Here are the estimated Vickers hardness, mean nearest-neighbour distance, Poisson's ratio and transverse speed of sound I calculated for 6 crystals of space group Fmm2, using PET-MAD-S 1.6 as implemented in UPET.

| crystal | estimated Vickers hardness (GPa) | mean nearest-neighbour distance (Å) | Poisson's ratio | transverse speed of sound (km/s) |
|---|---|---|---|---|
| AlIn3Sb2P2 | 4.0 | 2.542 | 0.29 | 2.32 |
| GaIn3Sb2As2 | 3.8 | 2.601 | 0.29 | 2.11 |
| Si9GeSn2 | 5.4 | 2.401 | 0.28 | 3.31 |
| Al3InSb2P2 | 4.7 | 2.495 | 0.28 | 2.80 |
| Ga3InSb2P2 | 5.0 | 2.489 | 0.26 | 2.56 |
| Ga3InSb2As2 | 4.7 | 2.551 | 0.25 | 2.39 |

The highest transverse speed of sound belongs to Si9GeSn2 and the lowest transverse speed of sound belongs to GaIn3Sb2As2, with values of 3.31 km/s and 2.11 km/s. The estimated Vickers hardness follows the transverse speed of sound fairly well, in the sense that crystals whose transverse speed of sound is higher mostly have a higher estimated Vickers hardness too. An example that does not follow the pattern is Al3InSb2P2, whose transverse speed of sound of 2.80 km/s exceeds the 2.56 km/s of Ga3InSb2P2, while the estimated Vickers hardness of Al3InSb2P2 (4.7 GPa) is lower than that of Ga3InSb2P2 (5.0 GPa). The 3 crystals that contain gallium have a mean transverse speed of sound of 2.35 km/s, while the others average 2.81 km/s.